Computed change in volume per atom and distance to the site's neighbours in titanium-doped crystals that contain oxygen

This table holds the change in volume per atom and distance to the site's neighbours of 8 titanium-doped crystals that contain oxygen. All values were computed in SevenNet 0.13.0 at the SevenNet-l3i5 level.

```
crystal	crystal structure	defect	change in volume (%)	mean distance to neighbours (Å)
LaCuSeO	P4/nmm	Ti-doped, cell of 32 atoms	-2.326	1.94
LaNbO4	I4_1/a	Ti-doped, cell of 24 atoms	-1.158	1.86
YBi2ClO4	P4/mmm	Ti-doped, cell of 32 atoms	-1.137	1.93
ScAlO3	R32	Ti-doped, cell of 40 atoms	-0.750	2.07
ScTaO4	C2/c	Ti-doped, cell of 24 atoms	-0.106	2.28
VInB2O6	R-3	Ti-doped, cell of 40 atoms	0.398	2.01
LiV2O5	Pnma	Ti-doped, cell of 32 atoms	0.571	1.74
MgAlInO4	R3m	Ti-doped, cell of 28 atoms	2.113	1.97
```

The largest change in volume per atom in the set belongs to Ti-doped MgAlInO4 at 2.113 %, the smallest to Ti-doped LaCuSeO at -2.326 %. Knowing the distance to the site's neighbours of a crystal in this set says little about its change in volume per atom.